# Surface energy, work function and density of states near the Fermi level of films with (110) faces

Data: surface energy, work function and density of states near the Fermi level of 6 films with (110) faces, each value calculated in the unnamed code with PBEsol.

```
crystal,crystal structure,film,surface energy (J/m²),work function (eV),DOS within 0.2 eV of the Fermi level (states/eV per atom)
V5S4(110),I4/m,6.3 Å,1.1,3.67,1.025
La2Co3(110),Cmce,4.3 Å,1.0,2.26,0.878
IrO2(110),rutile,9.5 Å,1.7,5.96,0.670
HfTiSi2Ge2(110),F222,8.6 Å,2.1,4.15,0.625
TiVSi2Ge2(110),F222,4.1 Å,1.5,4.33,0.521
TiRu2Si(110),Heusler,10.5 Å,2.8,4.44,0.436
```

In most cases, a crystal whose surface energy is higher has a lower density of states near the Fermi level. An exception: V5S4(110), with a higher surface energy than La2Co3(110) (1.1 J/m² against 1.0 J/m²), has a density of states near the Fermi level of 1.025 states/eV per atom, which is higher than the 0.878 states/eV per atom of La2Co3(110). Of the crystals in the table, 3 contain titanium. Their mean surface energy is 2.1 J/m², against 1.3 J/m² for the remaining ones. The surface energy ranges from 1.0 J/m² for La2Co3(110) to 2.8 J/m² for TiRu2Si(110).